## Results for point defects in crystals that contain yttrium: defect formation energy and maximum shift of a host atom

Calculations with PBEsol in Quantum ESPRESSO provide the defect formation energy and maximum shift of a host atom of 12 point defects in crystals that contain yttrium, which are set out in the table below.

```
crystal      crystal structure                                            defect  defect formation energy (eV)  max. shift of a host atom (Å)
YSc2In2N5                 R-3m               In-on-Sc antisite, cell of 30 atoms                         4.468                           0.08
Y2Sc3AlN6                   Cm        N vacancy (next to 1 Al), cell of 35 atoms                         3.579                           0.10
LaYH6O6                    P-6         H vacancy (site 2 of 2), cell of 27 atoms                         2.921                           0.17
YScAl2In2N6               P3m1        Al vacancy (site 2 of 2), cell of 35 atoms                         7.475                           0.20
YScN2                     P3m1                 Li interstitial, cell of 37 atoms                         1.531                           0.24
YNbO4                     C2/c                       Y vacancy, cell of 23 atoms                        14.887                           0.30
LaYTa2O8                    C2  Y-on-Ta antisite (site 1 of 2), cell of 24 atoms                         4.031                           0.31
YPbPS                   P4/mmm                  S interstitial, cell of 33 atoms                         0.971                           0.43
LaY3N4                    Cmmm                  Y interstitial, cell of 33 atoms                         4.618                           0.48
YAlO3                     Imma                Al-on-Y antisite, cell of 40 atoms                         3.647                           0.52
Y3ScIn2N6                 Pmmm                  N interstitial, cell of 25 atoms                         1.141                           0.64
YScTa2O8                    P2        Ta vacancy (site 1 of 2), cell of 23 atoms                        17.659                           0.86
```

- The maximum shift of a host atom offers little guidance as to the defect formation energy here, since the two show no clear connection across the table.
- The mean defect formation energy is 8.629 eV among the 5 crystals that contain oxygen and 3.398 eV among those that do not.
- Within this set, the Ta vacancy in YScTa2O8 has the highest defect formation energy, at 17.659 eV, whereas the S interstitial in YPbPS has the lowest defect formation energy, at 0.971 eV.